This table holds the density, maximum atomic spin moment and mean nearest-neighbour distance of 6 crystals that contain nickel. The numbers come from PBEsol calculations run in VASP.

```
crystal       structure  density (g/cm³)  max. spin moment of an atom (μB)  mean nearest-neighbour distance (Å)
MgCo4NiO8         F-43m            5.745                             1.185                               1.9033
ZnNi3O4            R-3m            7.048                             1.277                               2.0798
CdNi3O4           Pm-3m            7.203                             1.469                               2.1657
Co3NiGe2             Pm            9.420                             0.655                               2.3510
Fe3Co3Ni4Pd2         Cm            9.616                             2.576                               2.4788
FeNiPdPt           Pmmm           13.240                             3.123                               2.6192
```

Here mean nearest-neighbour distance and density follow the same order. Every crystal keeps its place in both lists. Take the 3 crystals that contain oxygen. On average, their density is 6.665 g/cm³. The other crystals average 10.759 g/cm³. The density spans from 5.745 g/cm³ for MgCo4NiO8 to 13.240 g/cm³ for FeNiPdPt.

These calculations do not show whether all of these crystals can be made. Some exist only on paper.